## Calculation record: density of states near the Fermi level and work function of films with (110) faces

Calculations with PBEsol in SIESTA 5.4.2 gave the density of states near the Fermi level and work function of 15 films with (110) faces, which the table reports.

| crystal | crystal structure | film | DOS within 0.2 eV of the Fermi level (states/eV per atom) | work function (eV) |
|---|---|---|---|---|
| LiAl(110) | Fd-3m | 8.9 Å | 0.31 | 3.82 |
| Al3Cu5Au2(110) | – | 10 Å, Au at the surface | 0.32 | 4.67 |
| AlCu(110) | P4/mmm | 18.0 Å | 0.33 | 4.41 |
| LiZn2HgP2(110) | – | 8 Å, Hg at the surface | 0.36 | 4.44 |
| Al5NiAg2(110) | Pmm2 | 11.6 Å | 0.38 | 4.16 |
| FeSi(110) | – | 14 Å, Fe at the surface | 0.41 | 4.93 |
| Al2Pt(110) | antifluorite | 12.5 Å | 0.42 | 4.43 |
| Li2InNi(110) | F-43m | 4.3 Å | 0.47 | 3.41 |
| MnPd(110) | CsCl type | 4.3 Å | 0.47 | 4.33 |
| LiMgSn(110) | half-Heusler | 9.0 Å | 0.54 | 3.54 |
| MnAl2Cu(110) | P4/mmm | 5.9 Å | 0.55 | 4.56 |
| AlCo(110) | CsCl type | 10.0 Å | 0.60 | 4.78 |
| Hf2ZnRe(110) | Heusler | 9.2 Å | 0.73 | 3.91 |
| ScAg(110) | CsCl type | 12.0 Å | 0.96 | 3.11 |
| TaWMo(110) | I4mm | 6.7 Å | 0.98 | 4.51 |

Of all entries, TaWMo(110) has the highest density of states near the Fermi level (0.98 states/eV per atom) and LiAl(110) the lowest density of states near the Fermi level (0.31 states/eV per atom). Ordering the crystals by work function gives no recognisable order in the density of states near the Fermi level.